The table below lists the Fermi velocity and mean nearest-neighbour distance of 6 crystals that contain gallium. All values were calculated with PBEsol in the unnamed code.

```json
[
  {"crystal": "GaIn", "structure": "C2/m", "mean Fermi velocity (×10⁵ m/s)": 13.887, "mean nearest-neighbour distance (Å)": 2.961},
  {"crystal": "CaGa2", "structure": "R-3m", "mean Fermi velocity (×10⁵ m/s)": 6.795, "mean nearest-neighbour distance (Å)": 2.779},
  {"crystal": "GaSbAsN", "structure": "Pmm2", "mean Fermi velocity (×10⁵ m/s)": 5.704, "mean nearest-neighbour distance (Å)": 2.214},
  {"crystal": "GaInAsN", "structure": "Pmm2", "mean Fermi velocity (×10⁵ m/s)": 5.277, "mean nearest-neighbour distance (Å)": 2.174},
  {"crystal": "Ga2CuIr", "structure": "P4/mmm", "mean Fermi velocity (×10⁵ m/s)": 4.465, "mean nearest-neighbour distance (Å)": 2.582},
  {"crystal": "La2GaIn", "structure": "P4/mmm", "mean Fermi velocity (×10⁵ m/s)": 3.200, "mean nearest-neighbour distance (Å)": 3.262}
]
```

No clear relation between the mean nearest-neighbour distance and the Fermi velocity was evident in this table. Among these crystals, GaInAsN had the smallest mean nearest-neighbour distance (2.174 Å) and La2GaIn the largest (3.262 Å).